## Crystals that contain phosphorus compared by band gaps

Below are band gaps of 18 crystals that contain phosphorus. None of the values is measured. They were computed in GPAW with GLLB-SC. The geometries are PBE-relaxed. The mean atomic mass is not a calculated result. It follows from the formula.

```
crystal,structure,band gap (eV),mean atomic mass (u)
GaCuPCl,R3m,2.7,50
Mg3AsP,Cmme,1.6,36
GaPO4,P3_121,7.6,27
Ga2AsP,Cm,1.5,61
BaPbPI,Pmm2,0.9,126
ZnGeAsP,I2_12_12_1,1.1,61
ZnGeP2,I-42d,1.9,50
ZnSiP2,I-42d,2.3,39
Sr2P2CCl2,C2/m,2.7,46
AlGaInP3,Imm2,2.4,51
Al3GaP4,P-43m,2.7,34
In3AsP2,Imm2,0.6,80
Ga6As5P,Cm,0.9,69
GaAlP2,Pmn2_1,2.5,40
GaInP2,P-4m2,1.6,62
Ca2PF,R-3m,3.1,33
Ga4AsP3,Amm2,2.0,56
B6PN5,Cm,2.3,14
```

The largest band gap belongs to GaPO4, at 7.6 eV. The smallest belongs to In3AsP2, at 0.6 eV. Sorting by mean atomic mass roughly reverses the order by band gap. The crystals with a higher mean atomic mass mostly show a smaller band gap. Compare AlGaInP3 with Mg3AsP. The mean atomic mass of AlGaInP3 is higher, at 51 u against 36 u. The band gap of AlGaInP3 is larger, at 2.4 eV against 1.6 eV. This breaks the trend.